Computed defect formation energy and maximum shift of a host atom for point defects in crystals that contain magnesium

The entries in the table are the defect formation energy and maximum shift of a host atom of 7 point defects in crystals that contain magnesium, computed with MACE-MPA-0 in MACE 0.3.16.

```
crystal    crystal structure                                                                    defect  defect formation energy (eV)  max. shift of a host atom (Å)
MgGeO3                   R-3                                          H interstitial, cell of 41 atoms                         0.602                          0.263
MgZnCdTe3               P3m1                                       Zn-on-Mg antisite, cell of 24 atoms                         0.848                          0.108
MgZnSe2                 P3m1                                          H interstitial, cell of 37 atoms                         1.305                          0.407
MgO                rock salt                                               O vacancy, cell of 53 atoms                         1.758                          0.014
LaMg7                 P4/mmm  Mg interstitial, +2% biaxial strain in the (001) plane, cell of 65 atoms                         2.224                          1.230
MgTe               NiAs type                                         Te interstitial, cell of 49 atoms                         4.004                          1.309
Mg5ZnO6                   Cm                                 O vacancy (site 5 of 6), cell of 35 atoms                         6.864                          0.042
```

No clear trend links the maximum shift of a host atom to the defect formation energy among the entries listed. The largest maximum shift of a host atom in the table belongs to the Te interstitial in MgTe (1.309 Å), the smallest to the O vacancy in MgO (0.014 Å).

All defects are taken to be neutral. Their energies are given for atoms exchanged with the pure elements.